Here are 12 films that contain iron. The columns show density of states near the Fermi level and net spin moment per atom. These are calculated values. The method is r2SCAN, and the program is the unnamed code. These calculations used fixed structures. They had been relaxed earlier with PBEsol.

```json
[
  {"crystal": "Fe2Si(001)", "crystal structure": "I4/mmm", "film": "4.4 Å", "DOS within 0.2 eV of the Fermi level (states/eV per atom)": 0.677, "net moment per atom (μB)": 1.603},
  {"crystal": "FeNi3(111)", "crystal structure": "–", "film": "8 Å, Ni at the surface", "DOS within 0.2 eV of the Fermi level (states/eV per atom)": 0.540, "net moment per atom (μB)": 1.296},
  {"crystal": "Fe2B(101)", "crystal structure": "I4/mcm", "film": "8.0 Å", "DOS within 0.2 eV of the Fermi level (states/eV per atom)": 0.431, "net moment per atom (μB)": 1.589},
  {"crystal": "Fe3Sn(0001)", "crystal structure": "P6_3/mmc", "film": "4.3 Å", "DOS within 0.2 eV of the Fermi level (states/eV per atom)": 0.804, "net moment per atom (μB)": 2.047},
  {"crystal": "Fe3NiRu(100)", "crystal structure": "–", "film": "12 Å, Ru at the surface", "DOS within 0.2 eV of the Fermi level (states/eV per atom)": 0.738, "net moment per atom (μB)": 1.997},
  {"crystal": "FeNi3Si4(001)", "crystal structure": "–", "film": "9 Å, Fe at the surface", "DOS within 0.2 eV of the Fermi level (states/eV per atom)": 0.383, "net moment per atom (μB)": 0.181},
  {"crystal": "AlFe2Rh(110)", "crystal structure": "–", "film": "8 Å, Rh at the surface", "DOS within 0.2 eV of the Fermi level (states/eV per atom)": 0.633, "net moment per atom (μB)": 1.613},
  {"crystal": "Mn4Fe9Co2(001)", "crystal structure": "–", "film": "13 Å, Co at the surface", "DOS within 0.2 eV of the Fermi level (states/eV per atom)": 0.826, "net moment per atom (μB)": 2.024},
  {"crystal": "Fe2MoB4(001)", "crystal structure": "Immm", "film": "12.5 Å", "DOS within 0.2 eV of the Fermi level (states/eV per atom)": 0.355, "net moment per atom (μB)": 0.424},
  {"crystal": "FeGe(001)", "crystal structure": "P2_13", "film": "11.5 Å", "DOS within 0.2 eV of the Fermi level (states/eV per atom)": 0.656, "net moment per atom (μB)": 0.933},
  {"crystal": "MnFeSeS(11-20)", "crystal structure": "R3m", "film": "7.0 Å", "DOS within 0.2 eV of the Fermi level (states/eV per atom)": 0.499, "net moment per atom (μB)": 1.705},
  {"crystal": "FeMoSi2(001)", "crystal structure": "P2_1", "film": "14.0 Å", "DOS within 0.2 eV of the Fermi level (states/eV per atom)": 0.535, "net moment per atom (μB)": 0.548}
]
```

The top value of the density of states near the Fermi level belongs to Mn4Fe9Co2(001): 0.826 states/eV per atom. The bottom value belongs to Fe2MoB4(001): 0.355 states/eV per atom. There is a trend here. Where the net spin moment per atom is larger, the density of states near the Fermi level is mostly higher as well.

MnFeSeS(11-20) and FeGe(001) break this trend. MnFeSeS(11-20) has the larger net spin moment per atom of the two, 1.705 μB against 0.933 μB. Yet its density of states near the Fermi level is lower: 0.499 states/eV per atom against 0.656 states/eV per atom. Compare Fe2B(101) with AlFe2Rh(110). The net spin moment per atom is almost equal, 1.589 μB against 1.613 μB. The density of states near the Fermi level is not: 0.431 states/eV per atom against 0.633 states/eV per atom.